The volume per atom and density of crystals of space group Amm2 that contain boron, as calculated

The table lists volume per atom and density for 11 crystals of space group Amm2 that contain boron. I calculated every value with PET-OMat-S, running UPET 0.3.1.

```
crystal     volume per atom (Å³)  density (g/cm³)
Ti3Ga2Pt3B                 14.67             11.1
TaNbB2                     11.46             10.7
VMnB2                       8.69              6.1
FeNiB2                      7.95              7.1
Ti3Ga2Ni3B                 13.10              6.6
GaB3P2N2                   10.64              3.7
BaB2C6                     13.72              3.1
CrWB2                       9.52             11.2
Ti3Ga2Pd3B                 14.59              7.8
Co4NiPt3B4                 10.26             12.5
TiCrMo2B4                   9.89              7.0
```

Looking at volume per atom, Ti3Ga2Pt3B comes out highest at 14.67 Å³ and FeNiB2 lowest at 7.95 Å³. Between the density and the volume per atom there is no clear connection in these results. Keep in mind that density is just the mean atomic mass over the volume per atom. In u and Å³, a factor of 1.6605 turns that into g/cm³. Down the group, the volume per atom increases step by step: Ti3Ga2Ni3B 13.10 Å³, Ti3Ga2Pd3B 14.59 Å³, Ti3Ga2Pt3B 14.67 Å³. Averaged over the 4 crystals that contain gallium, the volume per atom comes to 13.25 Å³. For the rest it is 10.21 Å³.